# Calculated maximum shift of a host atom and defect formation energy of point defects in crystals that contain arsenic

Calculated maximum shift of a host atom and defect formation energy are given for 9 point defects in crystals that contain arsenic, using MACE-MPA-0 as implemented in MACE.

| crystal | crystal structure | defect | max. shift of a host atom (Å) | defect formation energy (eV) |
|---|---|---|---|---|
| Y4AsClO4 | P2/m | O vacancy (site 2 of 2), cell of 29 atoms | 0.12 | 6.632 |
| InAs | wurtzite | As vacancy, +2% biaxial strain in the (0001) plane, cell of 35 atoms | 0.50 | 1.520 |
| AlGa3In2As6 | Cm | Ga-on-In antisite (site 1 of 2), cell of 36 atoms | 0.14 | −0.292 |
| AlGa2In2As5 | R3m | Ga-on-In antisite (site 1 of 2), cell of 40 atoms | 0.15 | −0.316 |
| AlIn4AsP4 | R3m | Al-on-In antisite (site 3 of 4), cell of 30 atoms | 0.18 | −0.664 |
| Ga3InSb2As2 | P3m1 | Sb-on-As antisite (next to 3 Ga and 1 In), +1.6% biaxial strain in the (0001) plane, cell of 32 atoms | 0.16 | 0.129 |
| In5As3P2 | Imm2 | In interstitial, cell of 31 atoms | 0.30 | 2.285 |
| Al2SbAs | P3m1 | As vacancy (site 3 of 3), cell of 47 atoms | 1.53 | 3.149 |
| Al6SbAs2P3 | C2 | P vacancy (site 2 of 2), cell of 35 atoms | 0.47 | 3.409 |

Maximum shifts of a host atom range from 0.12 Å for the O vacancy in Y4AsClO4 to 1.53 Å for the As vacancy in Al2SbAs. Across these crystals, defect formation energy does not follow maximum shift of a host atom in any evident way. Only neutral defects are treated, and each energy refers to exchange of atoms with the pure elements.